6 crystals that contain cobalt listed. Their density of states near the Fermi level, net spin moment per atom and degree of spin polarisation near the Fermi level were calculated with rVV10, run in VASP. Crystal structures: relaxed with PBEsol first. The values here were calculated on those.

| crystal | DOS within 0.2 eV of the Fermi level (states/eV per atom) | net moment per atom (μB) | degree of spin polarisation (%) |
|---|---|---|---|
| ThCo2Si2 (I4/mmm) | 0.711 | 0.19 | 34.8 |
| CoGe (P-3m1) | 0.847 | 0.68 | 45.7 |
| AlCo (P-3m1) | 0.858 | 0.70 | 47.2 |
| Co4Pt5 (I4/mmm) | 0.997 | 0.97 | 39.2 |
| TiCo (P-3m1) | 1.367 | 0.68 | 42.2 |
| LaCo5 (P6/mmm) | 1.615 | 1.10 | 77.7 |

Crystals with a higher density of states near the Fermi level mostly have a larger net spin moment per atom too. Not without exceptions. Not all pairs follow. For TiCo, density of states near the Fermi level is 1.367 states/eV per atom and net spin moment per atom is 0.68 μB. For AlCo, density of states near the Fermi level is 0.858 states/eV per atom and net spin moment per atom is 0.70 μB. So the higher density of states near the Fermi level comes with the smaller net spin moment per atom here. LaCo5 has the largest net spin moment per atom in the table, 1.10 μB. ThCo2Si2 has the smallest, 0.19 μB.